We ran MS2 calculations in GPAW for 16 crystals that contain oxygen. The table shows the resulting band gaps. Structure relaxation was done separately, with r2SCAN. The mean atomic mass is not a calculated result. It follows from the formula.

```
crystal                    band gap (eV)  mean atomic mass (u)
RuBiO3 (R3c)                         0.0                 71.61
HfCdO3 (cubic perovskite)            0.0                 67.78
Cs2K3CuTeO2 (P-4m2)                  1.3                 67.36
SiGeAs2O (P2_1)                      1.2                 53.31
Sr2NiWO6 (Fm-3m)                     2.3                 51.38
In2CdGeO6 (P-6m2)                    0.0                 51.07
SnO2 (fluorite)                      0.4                 50.24
ZrO2 (fluorite)                      3.7                 41.07
ZrGeO4 (I-4m2)                       3.3                 37.98
SiGe2SnO8 (P-1)                      2.3                 35.00
GeO2 (P6_222)                        3.6                 34.88
Sc2AlGaO6 (Cm)                       3.1                 28.26
CrO2 (P4_2/mnm)                      0.0                 28.00
SiO2 (P6_222)                        6.1                 20.03
CO2 (P3_221)                         7.1                 14.67
CO2 (P6_222)                         7.1                 14.67
```

Where the band gap is larger, the mean atomic mass is usually lower. The tendency does not hold for Sr2NiWO6 compared with CrO2. Sr2NiWO6 has the larger band gap, 2.3 eV against 0.0 eV. Its mean atomic mass of 51.38 u is still higher than the 28.00 u of CrO2.

Likewise, Cs2K3CuTeO2 and In2CdGeO6 do not follow the tendency. The band gap is larger for Cs2K3CuTeO2 (1.3 eV) than for In2CdGeO6 (0.0 eV). The mean atomic mass of Cs2K3CuTeO2 is nonetheless higher (67.36 u vs. 51.07 u). One element moves down its group in CO2 (P6_222) 7.1 eV, SiO2 6.1 eV, GeO2 3.6 eV. Each step lowers the band gap.